The values below are calculated with PBE in VASP and cover the band gap, effective electron mass and density of 9 crystals of space group Pm that contain sulfur. Unlike the other columns, the mean atomic mass comes directly from the formula rather than from the calculations. The band gaps obtained with PBE usually fall short of measured values. Some of these crystals exist only on paper, and calculations of this kind do not tell whether the others can be made.

```
crystal      band gap (eV)  mean atomic mass (u)  electron mass (mₑ)  density (g/cm³)
Pb8Te3Se3S2            0.8                 146.3                 0.5              6.3
Zn2Pb2Se3S             0.3                 101.8                 0.3              6.6
Cd3HgSeS3              0.4                  89.1                 0.1              5.4
Ge3SnTe2S2             0.6                  82.0                 0.2              5.2
Zn4Te2SeS              0.4                  78.5                 0.1              5.1
Hf4Te3SO20             1.5                  51.7                 0.9              4.8
Zr2SbAs3S12            0.7                  50.8                 0.7              2.8
Ca4SeS3O12             4.0                  26.4                 1.6              3.0
KNaH2S2                2.9                  21.4                 0.4              1.6
```

In most cases, the crystal with the larger band gap also has the larger effective electron mass. KNaH2S2 departs from this trend: its band gap is larger than that of Zr2SbAs3S12 (2.9 eV against 0.7 eV), yet its effective electron mass is smaller (0.4 mₑ against 0.7 mₑ).